**Surface energy, work function and mean nearest-neighbour distance of films with (001) faces: Calculated Values**

For 9 films with (001) faces, the surface energy, work function and mean nearest-neighbour distance were calculated with PBEsol using CP2K 2026.2, and the table gives the results.

```
crystal       crystal structure    film  surface energy (J/m²)  work function (eV)  mean nearest-neighbour distance (Å)
LaNiBN(001)              P4/nmm  22.4 Å                    1.0               2.267                                1.901
Co2SiGe(001)               P2_1  13.7 Å                    2.2               4.279                                2.295
PdGe(001)                  Pnma   9.5 Å                    1.4               4.295                                2.505
Ta2NbC3(001)               Immm  19.0 Å                    3.8               4.355                                2.181
CoWP(001)                  Pnma   6.7 Å                    2.9               4.371                                2.238
Hg2As3I(001)               C2/c  12.5 Å                    0.6               4.402                                2.591
WMo2Si6(001)               C222   6.6 Å                    2.3               4.583                                2.527
TaNi2(001)               I4/mmm  15.6 Å                    2.9               5.057                                2.554
AlAs(001)             rock salt   5.2 Å                    0.5               5.268                                2.538
```

AlAs(001) has the largest work function, 5.268 eV, while LaNiBN(001) has the smallest, 2.267 eV. In most pairs, the crystal with the larger work function also has the larger mean nearest-neighbour distance. Ta2NbC3(001) and Co2SiGe(001) run against this tendency: Ta2NbC3(001) has the larger work function (4.355 eV against 4.279 eV), yet its mean nearest-neighbour distance is smaller, 2.181 Å against 2.295 Å.